## Densities across a set of crystals of space group Cm

VASP was used with PBEsol to calculate densities. The calculations cover 10 crystals of space group Cm. The table below gives the results. The mean atomic mass is fixed by the composition. The calculations play no part in it.

| crystal | density (g/cm³) | mean atomic mass (u) |
|---|---|---|
| Ta2NbW3C6 | 13.8 | 89.87 |
| Pt3IrSi4 | 12.6 | 111.22 |
| TaWMo2As6 | 9.7 | 100.62 |
| Zn2HgO3 | 7.8 | 63.22 |
| Ba3Pd6SbAs2P3 | 7.3 | 94.34 |
| Ta2NbVO10 | 6.0 | 47.55 |
| VMn3Al2B4 | 5.7 | 31.30 |
| MgCu7O8 | 5.5 | 37.32 |
| CsK3Se6 | 3.9 | 72.40 |
| Na3CuH4O4 | 2.7 | 16.71 |

The mean atomic mass and the density mostly rise together. Where the mean atomic mass is higher, the density is usually higher too. Compare TaWMo2As6 with Ta2NbW3C6. The mean atomic mass is 100.62 u for TaWMo2As6 and 89.87 u for Ta2NbW3C6, so it is higher for TaWMo2As6. The density is 9.7 g/cm³ for TaWMo2As6 and 13.8 g/cm³ for Ta2NbW3C6, which is lower for TaWMo2As6. More room per atom explains why TaWMo2As6 is less dense than Ta2NbW3C6. The volume per atom is 17.276 Å³ for TaWMo2As6 and 10.801 Å³ for Ta2NbW3C6. This outweighs the heavier atoms of TaWMo2As6. Averaged over the 3 crystals that contain tantalum, the density is 9.8 g/cm³. Averaged over the others, it is 6.5 g/cm³.